Calculated densities of states near the Fermi level for crystals that contain germanium

This page collects the densities of states near the Fermi level of 10 crystals that contain germanium, as calculated with optB86b-vdW in VASP. Structures were not relaxed in these runs but taken from a prior relaxation with PBEsol. The column for mean atomic mass is derived from the formula alone and is not a calculated result.

```
crystal,structure,DOS within 0.2 eV of the Fermi level (states/eV per atom),mean atomic mass (u)
TiSiGe,F222,0.37,49.5
MnAlGe,P4/nmm,0.54,51.5
TiVNiGe,Pmn2_1,1.06,57.5
Ni2Pd2Si3Ge,Pm,0.30,60.9
ZrTaSiGe,Pmm2,0.44,93.2
Pd2Pt2Si3Ge,Pm,0.25,95.0
Ta3Si2Ge4,C2,0.39,98.8
Ge3Sn5,P-43m,0.06,101.4
PtIrSiGe,Pmc2_1,0.15,122.0
Pt2Ge,P-62m,0.23,154.3
```

The density of states near the Fermi level is highest for TiVNiGe and lowest for Ge3Sn5, at 1.06 states/eV per atom and 0.06 states/eV per atom respectively. The mean atomic mass and the density of states near the Fermi level run roughly against each other in this table, in that a higher mean atomic mass usually comes with a lower density of states near the Fermi level.

This does not hold for TiVNiGe and TiSiGe. The mean atomic mass of TiVNiGe is higher (57.5 u against 49.5 u), but its density of states near the Fermi level of 1.06 states/eV per atom is higher than the 0.37 states/eV per atom of TiSiGe. The same happens with Ta3Si2Ge4 and Ni2Pd2Si3Ge: Ta3Si2Ge4 has the higher mean atomic mass (98.8 u vs 60.9 u), while its density of states near the Fermi level (0.39 states/eV per atom) is higher than that of Ni2Pd2Si3Ge (0.30 states/eV per atom). The mean density of states near the Fermi level is 0.21 states/eV per atom for the 3 crystals that contain platinum and 0.45 states/eV per atom for all the others. These results say nothing about whether every crystal here can actually be made. Some are known only from calculations.